Below are the change in volume per atom and distance to the site's neighbours of 18 point defects in crystals that contain nickel. None of these values is measured: each was calculated with PBEsol, using Quantum ESPRESSO 7.5.

| crystal | crystal structure | defect | change in volume (%) | mean distance to neighbours (Å) |
|---|---|---|---|---|
| SrNi4O8 | R-3m | 25% Co | -2.8 | 1.8760 |
| Co2NiS4 | spinel | Cu-doped, cell of 28 atoms | 1.1 | 2.2046 |
| Co3NiSi8 | Pm-3m | 12.5% As | 2.7 | 2.3572 |
| CoNi3Si8 | Pm-3m | 12.5% As | 3.8 | 2.3997 |
| CoNiSi4 | P4/mmm | In-doped, −1% biaxial strain in the (001) plane, cell of 24 atoms | 2.5 | 2.4320 |
| LaNi5 | P6/mmm | 10% Zn | 1.9 | 2.4390 |
| NiSi | Pnma | 12.5% As | 2.1 | 2.4639 |
| AlNi | CsCl type | Ga-doped, cell of 32 atoms | 0.1 | 2.4813 |
| FeNi3 | P4/mmm | 25% Ga, +2.4% biaxial strain in the (001) plane | 0.3 | 2.5078 |
| Ni7Ag | Fm-3m | 14.3% Co | 0.1 | 2.5115 |
| MnNiSb | half-Heusler | 25% Cu | 2.6 | 2.5736 |
| NiCu9Pt2 | P4/mmm | 11.1% Au | 4.1 | 2.6021 |
| TiBeNi2 | P4/mmm | 25% W | 0.0 | 2.6094 |
| Al2Ni | CdI2 type | 5.56% Cd | 1.7 | 2.6164 |
| Zn3Ni3Au2 | P-4m2 | 25% Li | -2.1 | 2.6176 |
| FeNi3Pt2 | P4/mmm | 25% Ag | 0.8 | 2.6481 |
| Hf5Co4Ni | P4/mmm | 20% Sc | -0.9 | 2.7132 |
| Al5Ni3 | P4/mmm | 16.7% Au | 4.6 | 2.7905 |

No clear trend links the change in volume per atom to the distance to the site's neighbours in these results.